CHGNet 0.3.0 calculations in the chgnet package give the density and volume per atom of the 12 crystals of four elements listed here. The mean atomic mass is not a calculated result but follows from the formula.

| crystal | structure | density (g/cm³) | mean atomic mass (u) | volume per atom (Å³) |
|---|---|---|---|---|
| La2AlCoO6 | P4/mmm | 6.76 | 46.0 | 11.3 |
| TaSiSnC | P3m1 | 8.26 | 84.9 | 17.1 |
| La2TiVO6 | P4/mmm | 6.30 | 47.3 | 12.5 |
| Li2TiCoO4 | C2/m | 4.09 | 23.1 | 9.4 |
| Sr3HfMn2O9 | P4/mmm | 6.06 | 46.3 | 12.7 |
| SnPb4Se3S2 | R-3m | 7.29 | 124.9 | 28.4 |
| Li2TiMoO6 | R3 | 3.84 | 25.4 | 11.0 |
| ScFeBi2O6 | R3 | 7.60 | 61.5 | 13.4 |
| AlFe2BiO6 | R3 | 6.44 | 44.4 | 11.4 |
| Ba2TiNbS6 | P-3m1 | 4.25 | 60.8 | 23.7 |
| ZnHgSeS | P3m1 | 6.25 | 94.3 | 25.0 |
| Sr4MgCr3O10 | I-4m2 | 4.81 | 38.4 | 13.2 |

SnPb4Se3S2 has the largest volume per atom, 28.4 Å³, and Li2TiCoO4 the smallest, 9.4 Å³. A higher mean atomic mass tends to go with a larger volume per atom. Compare La2AlCoO6 with Sr4MgCr3O10: mean atomic mass 46.0 u against 38.4 u, volume per atom 11.3 Å³ against 13.2 Å³. The mean atomic mass of La2AlCoO6 is higher, and still its volume per atom is smaller.